# Calculated elastic constant C33 and density of states near the Fermi level of crystals of space group P4/mmm

We calculated the elastic constant C33 and density of states near the Fermi level of 17 crystals of space group P4/mmm with r2SCAN, using GPAW 26.7.0, and the results are given below.

```json
[
  {"crystal": "HfTaC2", "C33 (GPa)": 633.70, "DOS within 0.2 eV of the Fermi level (states/eV per atom)": 0.3},
  {"crystal": "ZrTaC2", "C33 (GPa)": 604.98, "DOS within 0.2 eV of the Fermi level (states/eV per atom)": 0.3},
  {"crystal": "LiSb", "C33 (GPa)": 76.25, "DOS within 0.2 eV of the Fermi level (states/eV per atom)": 0.3},
  {"crystal": "HfTaB2", "C33 (GPa)": 487.97, "DOS within 0.2 eV of the Fermi level (states/eV per atom)": 0.3},
  {"crystal": "LiBi", "C33 (GPa)": 50.77, "DOS within 0.2 eV of the Fermi level (states/eV per atom)": 0.3},
  {"crystal": "TaAl", "C33 (GPa)": 230.68, "DOS within 0.2 eV of the Fermi level (states/eV per atom)": 0.4},
  {"crystal": "MnAl2", "C33 (GPa)": 301.38, "DOS within 0.2 eV of the Fermi level (states/eV per atom)": 0.4},
  {"crystal": "HgCdTe2", "C33 (GPa)": 93.44, "DOS within 0.2 eV of the Fermi level (states/eV per atom)": 0.4},
  {"crystal": "HfTaGe2", "C33 (GPa)": 344.01, "DOS within 0.2 eV of the Fermi level (states/eV per atom)": 0.5},
  {"crystal": "TaNbSi2", "C33 (GPa)": 385.84, "DOS within 0.2 eV of the Fermi level (states/eV per atom)": 0.6},
  {"crystal": "TiGa", "C33 (GPa)": 202.32, "DOS within 0.2 eV of the Fermi level (states/eV per atom)": 0.6},
  {"crystal": "HfAl", "C33 (GPa)": 172.17, "DOS within 0.2 eV of the Fermi level (states/eV per atom)": 0.6},
  {"crystal": "NbCu", "C33 (GPa)": 246.94, "DOS within 0.2 eV of the Fermi level (states/eV per atom)": 0.8},
  {"crystal": "TaCu", "C33 (GPa)": 260.61, "DOS within 0.2 eV of the Fermi level (states/eV per atom)": 0.8},
  {"crystal": "VIr", "C33 (GPa)": 439.43, "DOS within 0.2 eV of the Fermi level (states/eV per atom)": 1.0},
  {"crystal": "NbCoRu2", "C33 (GPa)": 372.12, "DOS within 0.2 eV of the Fermi level (states/eV per atom)": 1.1},
  {"crystal": "NbRu", "C33 (GPa)": 346.45, "DOS within 0.2 eV of the Fermi level (states/eV per atom)": 1.1}
]
```

We saw no clear link between the elastic constant C33 and the density of states near the Fermi level of these crystals. At the top of the range in elastic constant C33 stood HfTaC2 with 633.70 GPa, and at the bottom LiBi with 50.77 GPa. Across the table, the 7 crystals that contain tantalum had a mean elastic constant C33 of 421.11 GPa, and the others one of 230.13 GPa.